The table lists the surface energy relative to the bulk and H2 and minimum direct gap of 8 films with (001) faces, calculated with PBEsol in VASP.

| crystal | crystal structure | film | surface energy against bulk and H2 (J/m²) | minimum direct gap (eV) |
|---|---|---|---|---|
| SiSn(001) | Pmma | 12.1 Å, H-capped | 0.821 | 0.3 |
| GeSn(001) | Pmma | 6.2 Å, H-capped | 0.770 | 0.6 |
| Ge3Sn(001) | C2/m | 14.3 Å, H-capped | 0.593 | 0.2 |
| SiGeSn(001) | C2/m | 10.6 Å, H-capped | 0.555 | 0.8 |
| Si(001) | diamond | 12.2 Å, H-capped | 0.491 | 1.0 |
| Ge(001) | P4_32_12 | 7.0 Å, H-capped | 0.450 | 1.6 |
| SiGe(001) | C2/c | 11.1 Å, H-capped | 0.403 | 1.1 |
| SiGe7(001) | C2/m | 8.0 Å, H-capped | 0.325 | 1.1 |

Values of surface energy relative to the bulk and H2 range from 0.325 J/m² for SiGe7(001) to 0.821 J/m² for SiSn(001). On the whole, the minimum direct gap falls as the surface energy relative to the bulk and H2 rises. Ge(001) and SiGe7(001) run against this: Ge(001) has the higher surface energy relative to the bulk and H2 (0.450 J/m² against 0.325 J/m²), yet its minimum direct gap is larger, 1.6 eV against 1.1 eV. The mean surface energy relative to the bulk and H2 is 0.685 J/m² over the 4 crystals that contain tin and 0.417 J/m² over the remainder.